# Density of states near the Fermi level, substitution energy and distance to the site's neighbours in a set of point defects in crystals that contain nitrogen

Here are 9 point defects in crystals that contain nitrogen. The columns show density of states near the Fermi level, substitution energy and distance to the site's neighbours. These are calculated values. The method is r2SCAN, and the program is VASP.

| crystal | crystal structure | defect | DOS within 0.4 eV of the Fermi level (states/eV per atom) | substitution energy (eV) | mean distance to neighbours (Å) |
|---|---|---|---|---|---|
| WN | P6_3mc | V-doped, cell of 32 atoms | 0.39 | -2.1 | 2.1451 |
| Zr2NbC2N | P-3m1 | Ta-doped, cell of 24 atoms | 0.25 | -0.1 | 2.2623 |
| HfN | rock salt | F-doped, cell of 32 atoms | 0.29 | 1.4 | 2.4577 |
| HfTi2CN2 | P3m1 | W-doped, cell of 24 atoms | 0.36 | 2.9 | 2.2070 |
| Ti2InN | P6_3/mmc | Se-doped, cell of 32 atoms | 0.55 | 4.0 | 2.3718 |
| Hf4TiC2N3 | R3m | Bi-doped, cell of 30 atoms | 0.27 | 8.6 | 2.4440 |
| Ta2NbN3 | P-6 | Mo-doped, cell of 36 atoms | 0.18 | 2.4 | 2.1671 |
| WMo3N4 | P-3m1 | Ti-doped, cell of 32 atoms | 0.38 | -3.4 | 2.1978 |
| HfMoCN | P3m1 | P-doped, cell of 36 atoms | 0.36 | 2.4 | 2.3948 |

Among these crystals, Se-doped Ti2InN has the highest density of states near the Fermi level. Mo-doped Ta2NbN3 has the lowest one. Compare the distance to the site's neighbours with the density of states near the Fermi level. No clear pattern appears.

All defects here carry no charge. Atoms are exchanged with the pure elements.